### Crystals that contain selenium: band gaps from calculation

This table reports the band gaps of 18 crystals that contain selenium, calculated with r2SCAN using GPAW. For every crystal, the structure entering these calculations had first been relaxed with PBEsol. The mean atomic mass is not a calculated result but follows directly from the chemical formula.

| crystal | structure | mean atomic mass (u) | band gap (eV) |
|---|---|---|---|
| ZrHfSeC | R3m | 90 | 0.0 |
| Mg3ZnSe2S2 | Cmmm | 45 | 1.7 |
| ZnCd2Se3 | P3m1 | 88 | 1.2 |
| ZnSe | zinc blende | 72 | 1.9 |
| MgPbSe2 | R3m | 97 | 1.4 |
| Zn4Se3S | Pm | 66 | 2.1 |
| Ta4GaSe8 | F-43m | 110 | 0.0 |
| Zn2TeSe | Cm | 84 | 1.5 |
| TiTaSe4 | Cmmm | 91 | 0.0 |
| Zr4CuAuSe8 | F-43m | 90 | 0.0 |
| Hg6Te5Se | Cm | 160 | 0.0 |
| TaNb3Se6 | Pm | 93 | 0.0 |
| Zn2Pb2SeS3 | P3m1 | 90 | 0.9 |
| VCu3Se4 | P-43m | 70 | 1.0 |
| Ta2Se8I | I422 | 102 | 0.0 |
| NaYSe2 | R-3m | 67 | 2.2 |
| Cd3Te2Se | I-4m2 | 112 | 1.1 |
| MgCdSe2 | R3m | 74 | 1.9 |

Moving to entries with a higher mean atomic mass, one usually finds that the band gap is smaller. One deviation concerns Cd3Te2Se and ZrHfSeC, where the mean atomic mass is higher for Cd3Te2Se (112 u, compared with 90 u for ZrHfSeC) but the band gap of Cd3Te2Se (1.1 eV) is larger than that of ZrHfSeC (0.0 eV). On average, crystals that contain tantalum (4 of them) show a band gap of 0.0 eV, and the others one of 1.2 eV.